# Calculated band gaps of crystals with the antifluorite structure

My calculations with G0W0@PBEsol in VASP 6.6.1 gave the band gaps of the 6 crystals with the antifluorite structure shown in the table. Before these calculations, I had relaxed the crystal structures with r2SCAN. Unlike the other columns, the mean atomic mass comes from the formula and not from the calculations.

| crystal | band gap (eV) | mean atomic mass (u) |
|---|---|---|
| Mg2Si | 0.547 | 25.56 |
| Be2C | 1.952 | 10.01 |
| Sr2Si | 0.823 | 67.78 |
| Mg2Ge | 0.508 | 40.41 |
| Ca2Si | 1.064 | 36.08 |
| Ca2Pb | 1.163 | 95.79 |

I also checked whether the mean atomic mass depends on the band gap, but the values in the table show no clear link.